Films that contain oxygen: net spin moment per atom and work function

This table gives net spin moment per atom and work function for 14 films that contain oxygen. They were computed in VASP 6.6.1 at the PBEsol level. All calculations use crystal structures relaxed previously with PBE.

| crystal | crystal structure | film | net moment per atom (μB) | work function (eV) |
|---|---|---|---|---|
| MnO2(100) | rutile | 6.7 Å | 1.00 | 6.9 |
| V2SO3(100) | – | 9 Å, S at the surface | 0.33 | 5.9 |
| TiRuO4(100) | Cmmm | 6.5 Å | 0.29 | 5.8 |
| Zn3NiO4(10-10) | – | 11 Å, Ni at the surface | 0.25 | 5.5 |
| V2SeO3(100) | – | 9 Å, Se at the surface | 0.34 | 5.2 |
| FeO(101) | P4_2/mmc | 9.9 Å | 1.50 | 5.1 |
| VO2(001) | rutile | 4.3 Å | 0.11 | 5.0 |
| TiVO4(100) | I-4m2 | 7.5 Å | 0.13 | 4.7 |
| MoO2(100) | P4_2/mnm | 11.7 Å | 0.60 | 4.7 |
| SrMgFeO4(001) | – | 12 Å, Mg at the surface | 0.45 | 4.7 |
| SrCdFeO4(001) | – | 12 Å, Cd at the surface | 0.46 | 4.6 |
| TiTaO4(100) | I-4m2 | 7.9 Å | 0.07 | 3.7 |
| Sr2FeO4(001) | – | 12 Å, Sr at the surface | 0.48 | 2.6 |
| Sr2VO4(001) | I4/mmm | 6.4 Å | 0.11 | 1.9 |

The net spin moment per atom and the work function show no clear relation in this table. The 4 crystals that contain iron have a mean net spin moment per atom of 0.72 μB, the others one of 0.32 μB.